Overview of mean nearest-neighbour distance and density in crystals that contain selenium

The table lists the mean nearest-neighbour distance and density of 10 crystals that contain selenium, calculated with vdW-DF-C09 in SIESTA.

```
crystal         structure  mean nearest-neighbour distance (Å)  density (g/cm³)
BeSe          zinc blende                               2.2371            4.238
Pt2SeS3              P3m1                               2.4281            8.142
Pt4Te2Se3S3            Pm                               2.4980            9.251
HfPtSe2S2            C2/m                               2.4981            7.803
Sc2Se3               R-3m                               2.6403            4.627
ZrSnSe4             P-3m1                               2.7179            5.734
In2Se3              P-3m1                               2.7279            6.013
Sb2Se3              P-3m1                               2.8587            5.766
Bi4Se5S                Pm                               2.8890            7.384
Bi2Sb2Te3Se3           Cm                               2.9514            6.966
```

Across the table, knowing the density of a crystal says little about its mean nearest-neighbour distance. Of all entries, Bi2Sb2Te3Se3 has the largest mean nearest-neighbour distance, 2.9514 Å, and BeSe the smallest, 2.2371 Å.